Calculated effective electron mass and minimum direct gap of crystals of three elements

Listed below are the effective electron mass and minimum direct gap of 8 crystals of three elements. All values were calculated with LDA in SIESTA. Structural relaxation was carried out beforehand with rev-vdW-DF2.

| crystal | structure | electron mass (mₑ) | minimum direct gap (eV) |
|---|---|---|---|
| GeSiO3 | R-3 | 0.9 | 3.68 |
| Sc2Ge2Te5 | P-3m1 | 0.5 | 0.75 |
| Sc2Ge2O5 | P-3m1 | 0.6 | 1.02 |
| Mg2Sb2O5 | P-3m1 | 0.4 | 1.48 |
| ZnSnO2 | C2/m | 0.1 | 0.75 |
| Ga2Ge2O5 | P-3m1 | 1.0 | 0.92 |
| GeSnO2 | Cmc2_1 | 0.4 | 2.05 |
| ZnGeO2 | Cmc2_1 | 0.3 | 2.07 |

The effective electron mass ranges from 0.1 mₑ for ZnSnO2 to 1.0 mₑ for Ga2Ge2O5. The data show no clear connection between the effective electron mass and the minimum direct gap.